Calculated maximum shift of a host atom, outward shift of the neighbours and defect formation energy of point defects in crystals that contain carbon

For 18 point defects in crystals that contain carbon we tabulate the maximum shift of a host atom, outward shift of the neighbours and defect formation energy. These are computed results, obtained with PBEsol using VASP 6.6.1.

| crystal | crystal structure | defect | max. shift of a host atom (Å) | mean outward shift of neighbours (Å) | defect formation energy (eV) |
|---|---|---|---|---|---|
| TaNbC2 | P-6 | Ta vacancy (site 2 of 3), cell of 35 atoms | 1.0 | 0.416 | 7.015 |
| TaNb5C6 | P-6 | Nb vacancy (site 2 of 4), cell of 35 atoms | 1.0 | 0.418 | 6.592 |
| Ba2Ag2CS | P-6m2 | Ba vacancy, cell of 23 atoms | 0.8 | -0.322 | 1.651 |
| SiPbC2 | P3m1 | Si-on-C antisite (site 6 of 6), cell of 36 atoms | 0.5 | 0.226 | 0.955 |
| Si4GeC3 | P6_3mc | Si-on-C antisite, cell of 32 atoms | 0.4 | 0.258 | 1.690 |
| Zr2Hf2MoC5 | R-3m | C vacancy (next to 3 Hf and 3 Mo), cell of 29 atoms | 0.3 | 0.173 | -0.383 |
| SiC3 | P-4m2 | Si-on-C antisite (next to 2 C and 2 Si), +1% biaxial strain in the (001) plane, cell of 32 atoms | 0.3 | 0.221 | 3.385 |
| SiSnC2 | P3m1 | C-on-Si antisite (site 3 of 3), cell of 36 atoms | 0.3 | -0.235 | 4.880 |
| Hf2MoSiC4 | P3m1 | Si-on-Mo antisite, cell of 32 atoms | 0.1 | -0.087 | 0.011 |
| Zr2HfCN2 | P3m1 | Hf vacancy, cell of 23 atoms | 0.1 | 0.106 | 5.803 |
| Zr2Nb3CN4 | Cm | Nb-on-Zr antisite (next to 6 N), cell of 30 atoms | 0.1 | 0.007 | 1.589 |
| NbSiC2 | P3m1 | Nb vacancy (site 1 of 2), cell of 31 atoms | 0.1 | 0.093 | 4.092 |
| SiC | P6_3mc | C vacancy (site 2 of 3), cell of 47 atoms | 0.1 | 0.006 | 3.982 |
| Zr4CN3 | Pm-3m | N vacancy, cell of 31 atoms | 0.1 | 0.086 | 3.629 |
| Ti2AlC | P6_3/mmc | Ti vacancy, cell of 31 atoms | 0.1 | 0.073 | 5.876 |
| HfTaNbC3 | P3m1 | C vacancy (next to 3 Hf and 3 Ta), cell of 23 atoms | 0.1 | 0.057 | 1.180 |
| Zr3TaC4 | R-3m | Zr-on-Ta antisite, cell of 32 atoms | 0.0 | 0.049 | -0.505 |
| ZrTaC2 | P4/mmm | Zr vacancy, cell of 31 atoms | 0.0 | 0.025 | 7.037 |

The highest defect formation energy in the table belongs to the Zr vacancy in ZrTaC2, at 7.037 eV, and the lowest to the Zr-on-Ta antisite in Zr3TaC4, at -0.505 eV. Knowing the defect formation energy of a crystal here tells us little about its outward shift of the neighbours. The crystals the Ta vacancy in TaNbC2 and the Zr vacancy in ZrTaC2 have nearly the same defect formation energy (7.015 eV and 7.037 eV) but clearly different outward shifts of the neighbours (0.416 Å and 0.025 Å).

For the defects, which are neutral, the energies are quoted relative to exchanging atoms with the pure elements.